We calculated the lattice parameter a and elastic constant C12 of 17 crystals of space group P-43m. The method was Stillinger-Weber. The program was LAMMPS. The results are collected in the table below.

```
crystal   a (Å)  C12 (GPa)
ZnCd3Te4   6.38       34.8
Cd3HgSe4   6.06       38.2
Hg4Te3Se   6.37       36.8
Hg4TeSe3   6.18       40.3
Zn4TeSe3   5.79       55.1
ZnCd3Se4   5.96       40.4
Zn3CdSe4   5.76       50.4
Hg4SeS3    5.91       52.4
Zn4Te3Se   5.99       50.8
Cd4Te3Se   6.37       33.5
CdHg3Te4   6.46       34.5
Zn4SeS3    5.50       62.9
Zn3CdS4    5.52       66.6
Cd3HgS4    5.84       42.7
Zn3CdTe4   6.19       42.1
Cd3HgTe4   6.47       33.0
ZnCd3S4    5.73       43.1
```

A pattern appears when we sort by elastic constant C12. As the elastic constant C12 becomes higher, the lattice parameter a mostly becomes smaller. Some crystals may break the pattern. Not every crystal follows this trend. Compare Hg4SeS3 with ZnCd3S4. Hg4SeS3 has the higher elastic constant C12 of the two, 52.4 GPa against 43.1 GPa. Yet its lattice parameter a is larger, 5.91 Å against 5.73 Å. Zn4Te3Se and Cd3HgS4 give a further exception. Look first at the elastic constant C12. Zn4Te3Se has 50.8 GPa, and Cd3HgS4 has 42.7 GPa. Now look at the lattice parameter a. Zn4Te3Se has 5.99 Å, and Cd3HgS4 has 5.84 Å. So the lattice parameter a of Zn4Te3Se is larger, even though its elastic constant C12 is higher.